Crystals of space group I-42m: longitudinal speed of sound and Poisson's ratio

We consider here 8 crystals of space group I-42m, whose longitudinal speed of sound and Poisson's ratio were computed with PBEsol in the unnamed plane-wave code and are listed in the table that follows. The mean atomic mass is not a result of the calculations but follows directly from the chemical formula.

| crystal | longitudinal speed of sound (km/s) | mean atomic mass (u) | Poisson's ratio |
|---|---|---|---|
| AlNi2AgTe4 | 3.61 | 95.3 | 0.417 |
| CdAu2SiTe4 | 3.26 | 130.6 | 0.364 |
| Mg2ZnCdSe4 | 4.15 | 67.8 | 0.350 |
| Mg2AlCuTe4 | 3.85 | 81.2 | 0.340 |
| Zn2GaAgS4 | 5.03 | 54.6 | 0.334 |
| Zn2AlAgTe4 | 3.74 | 97.0 | 0.318 |
| Zn2AlAuTe4 | 3.63 | 108.1 | 0.318 |
| Zn2AlCuTe4 | 3.96 | 91.5 | 0.299 |

- The longitudinal speed of sound is highest for Zn2GaAgS4, with 5.03 km/s, and lowest for CdAu2SiTe4, with 3.26 km/s.
- There is a general tendency for the longitudinal speed of sound to be lower in those crystals whose mean atomic mass is higher.
- Compare Zn2AlAgTe4 with AlNi2AgTe4: the mean atomic mass is higher for Zn2AlAgTe4 (97.0 u, against 95.3 u), whereas the longitudinal speed of sound is higher (3.74 km/s, against 3.61 km/s).
- For the other crystals the mean longitudinal speed of sound is 3.57 km/s, while for the 5 that contain zinc it is 4.10 km/s.